**A comparison of density, lattice parameter a and lattice parameter b for crystals of space group Cmm2 that contain arsenic**

The 8 crystals of space group Cmm2 that contain arsenic in the table below are compared by their density, lattice parameter a and lattice parameter b, which were computed with the unnamed plane-wave code at the r2SCAN level.

| crystal | density (g/cm³) | a (Å) | b (Å) |
|---|---|---|---|
| AlGa3As2N2 | 5.29 | 7.14 | 7.207 |
| Cu3AsSe2S2 | 5.12 | 7.58 | 7.693 |
| AlGa3Bi2As2 | 6.14 | 8.48 | 8.480 |
| Al2In2AsP3 | 3.98 | 8.09 | 8.116 |
| Al2In2Sb3As | 4.94 | 8.80 | 8.841 |
| Ga2In2AsP3 | 4.74 | 8.06 | 8.090 |
| AlGa3Sb2As2 | 5.06 | 8.36 | 8.356 |
| Mg2Sb3AsO12 | 5.85 | 6.51 | 6.528 |

The order of the crystals by lattice parameter b is identical to their order by lattice parameter a, with no exceptions in this table.

Calculations like these do not establish whether all of the crystals can be made in practice, and some of them exist only on paper.